### Computed distance to the site's neighbours and change in volume per atom in a set of point defects in crystals that contain mercury

Calculations with MACE-MPA-0 in MACE 0.3.16 gave the distance to the site's neighbours and change in volume per atom of 10 point defects in crystals that contain mercury, which are collected in the table.

\begin{tabular}{lrrrr}
\hline
crystal & crystal structure & defect & mean distance to neighbours (Å) & change in volume (\%) \\
\hline
ZnHgTeS & R3m & Cl-doped, cell of 32 atoms & 2.98 & 1.6 \\
ZnHgSeS & R3m & 14.3\% Cl & 2.81 & 1.2 \\
AlAgHg2S4 & I-42m & Cd-doped, cell of 40 atoms & 2.61 & 0.5 \\
In2HgS4 & I4\_1/amd & Sn-doped, cell of 28 atoms & 2.64 & 0.3 \\
Zn2CdHgS4 & R3m & 6.25\% P & 2.36 & 0.1 \\
Ca2CdHgS4 & P3m1 & P-doped, cell of 32 atoms & 2.62 & 0.0 \\
HgPt5P & P4/mmm & Fe-doped, cell of 28 atoms & 2.86 & -0.3 \\
Cd3HgS4 & Amm2 & Ga-doped, cell of 32 atoms & 2.34 & -1.6 \\
MnHgSe2 & Cm & Cu-doped, cell of 32 atoms & 2.48 & -1.9 \\
HgGeN2 & P3m1 & 25\% Li & 2.08 & -4.7 \\
\hline
\end{tabular}

The data show that a larger distance to the site's neighbours is usually found alongside a larger change in volume per atom. Against the tendency, Cd-doped AlAgHg2S4 shows a larger change in volume per atom than Fe-doped HgPt5P (0.5 % against -0.3 %) together with a smaller distance to the site's neighbours (2.61 Å against 2.86 Å). Among these crystals the distance to the site's neighbours is largest for Cl-doped ZnHgTeS (2.98 Å) and smallest for HgGeN2 with 25% Li (2.08 Å).